Let us work through a set of 10 crystals that contain phosphorus. Their band gaps were calculated with GPAW at the PBEsol level and are listed below. A relaxation with LDA provided the crystal structures for these calculations. One column is different: the mean atomic mass is simply taken from the formula of each crystal.

```
crystal     structure  band gap (eV)  mean atomic mass (u)
In3SbAsP         Imm2            0.0                 95.35
Ga3SbAsP         Imm2            0.5                 72.80
Cu2Ag2PCl        P4mm            0.0                 68.21
ZnSnP2           Aem2            0.6                 61.51
Al3Ga3As5P       P3m1            1.2                 57.97
RbGaCuP2        P-4m2            0.0                 56.14
Al3SbAsP         Imm2            1.0                 51.43
Al2AsP           P3m1            1.6                 39.96
GaPO4          P3_121            4.8                 27.45
Mn2P2O7          C2/m            1.5                 25.80
```

Comparing the columns, crystals with a larger band gap mostly have a lower mean atomic mass. Compare Ga3SbAsP and RbGaCuP2. Ga3SbAsP has the larger band gap, 0.5 eV against 0.0 eV. But its mean atomic mass, 72.80 u, is higher than the 56.14 u of RbGaCuP2.